Calculations with r2SCAN, run in VASP, provide the mean nearest-neighbour distance and formation energy of the 16 crystals of space group P-3m1 in the table below.

| crystal | mean nearest-neighbour distance (Å) | formation energy (eV/atom) |
|---|---|---|
| ZnCdC2N4 | 1.49 | −0.0838 |
| Rb2PtC2 | 2.17 | −0.2120 |
| Hf2VN3 | 2.17 | −1.6815 |
| Al2SnC2 | 2.19 | 0.3371 |
| Ta5AlC6 | 2.21 | −0.5784 |
| Ta2NbC3 | 2.23 | −0.7190 |
| Zr3CN2 | 2.30 | −1.5856 |
| AlAuS2 | 2.52 | −0.4898 |
| NaIrS2 | 2.52 | −0.8729 |
| Zn3Se2S | 2.60 | −0.5619 |
| NaLiSe2 | 2.66 | −0.9915 |
| NaLi2LaP2 | 2.69 | −1.1072 |
| AlIn2SbP2 | 2.72 | −0.1244 |
| LuY2Cd3 | 3.19 | −0.3965 |
| La3ZnTl2 | 3.34 | −0.4627 |
| LuY | 3.44 | 0.0097 |

We find no clear pattern between the formation energy and the mean nearest-neighbour distance in these crystals. The lowest formation energy belongs to Hf2VN3 (−1.6815 eV/atom), the highest formation energy to Al2SnC2 (0.3371 eV/atom).